**Computed Fermi velocity, density of states near the Fermi level and net spin moment per atom for crystals of the NiAs type**

Calculated with PBEsol in Quantum ESPRESSO, the Fermi velocity, density of states near the Fermi level and net spin moment per atom of 11 crystals of the NiAs type are collected in the table below.

\begin{tabular}{lrrr}
\hline
crystal & mean Fermi velocity (×10⁵ m/s) & DOS within 0.2 eV of the Fermi level (states/eV per atom) & net moment per atom (μB) \\
\hline
MnBi & 5.8 & 0.471 & 1.7 \\
MnAs & 3.4 & 0.704 & 1.3 \\
CrSe & 3.4 & 0.722 & 1.6 \\
CrS & 3.2 & 0.766 & 1.2 \\
FePd & 3.5 & 0.892 & 1.6 \\
FeAs & 3.2 & 0.899 & 0.5 \\
FeSb & 3.2 & 0.915 & 0.6 \\
MnN & 2.2 & 0.918 & 0.9 \\
CoPd & 3.4 & 1.015 & 1.1 \\
CoAg & 3.1 & 1.147 & 0.9 \\
CoRh & 3.1 & 1.304 & 1.2 \\
\hline
\end{tabular}

- Among these crystals, MnBi has the largest net spin moment per atom, at 1.7 μB, while FeAs has the smallest, at 0.5 μB.
- The net spin moment per atom and the Fermi velocity tend to rise together: crystals with a larger net spin moment per atom mostly show a higher Fermi velocity.
- An exception is MnN against FeAs: MnN has the larger net spin moment per atom of the two (0.9 μB against 0.5 μB), yet its Fermi velocity of 2.2 ×10⁵ m/s is lower than that of FeAs (3.2 ×10⁵ m/s).